**Computed change in volume per atom and distance to the site's neighbours of niobium-doped crystals that contain nitrogen**

Calculations with SevenNet-l3i5 in SevenNet supplied the change in volume per atom and distance to the site's neighbours shown for the 7 niobium-doped crystals that contain nitrogen in this table.

| crystal | crystal structure | defect | change in volume (%) | mean distance to neighbours (Å) |
|---|---|---|---|---|
| Ge3N4 | P31c | Nb-doped, cell of 28 atoms | 2.871 | 1.98 |
| Si3Ge3N8 | C2 | Nb-doped, cell of 28 atoms | 2.119 | 2.00 |
| Si3N4 | P31c | Nb-doped, cell of 56 atoms | 1.959 | 1.96 |
| TiN | rock salt | Nb-doped, cell of 32 atoms | 0.929 | 2.18 |
| ZrTiCN | P4/mmm | Nb-doped, cell of 32 atoms | 0.423 | 2.30 |
| WN | WC type | Nb-doped, cell of 36 atoms | 0.355 | 2.24 |
| YZrN2 | R-3m | Nb-doped, cell of 28 atoms | −0.812 | 2.31 |

Of the crystals in the table, Nb-doped YZrN2 has the largest distance to the site's neighbours, at 2.31 Å, and Nb-doped Si3N4 has the smallest, at 1.96 Å. Crystals with a larger distance to the site's neighbours tend to have a smaller change in volume per atom, though the trend is not strict. Not every pair follows it, however. For Nb-doped Ge3N4 the distance to the site's neighbours is 1.98 Å and for Nb-doped Si3N4 it is 1.96 Å, so Nb-doped Ge3N4 has the larger distance to the site's neighbours, but its change in volume per atom of 2.871 % is larger than the 1.959 % found for Nb-doped Si3N4.